The following 6 films with (010) faces were calculated with PBE+D3(BJ) in CP2K. The table gives their band gap and ionisation energy. The crystal structures were relaxed with PBEsol before these calculations.

\begin{tabular}{lrrrr}
\hline
crystal & crystal structure & film & band gap (eV) & ionisation energy (eV) \\
\hline
Mg5ZnO6(010) & Cmmm & 6.3 Å & 2.3 & 4.3 \\
SiGe3Sn2(010) & Cm & 8.4 Å, H-capped & 1.1 & 4.6 \\
Hg5Te4Se(010) & Cm & 4.6 Å & 1.5 & 4.8 \\
Al2InP3(010) & Imm2 & 5.9 Å & 0.4 & 5.6 \\
Cd2SnO4(010) & Pbam & 10.0 Å & 0.7 & 5.9 \\
Si2GeN4(010) & P2\_1/m & 4.4 Å & 0.7 & 6.0 \\
\hline
\end{tabular}

There is an inverse tendency: where the ionisation energy is higher, the band gap is usually smaller. Si2GeN4(010) is an exception to this: its ionisation energy is higher than that of Al2InP3(010) (6.0 eV against 5.6 eV), yet its band gap is larger (0.7 eV against 0.4 eV).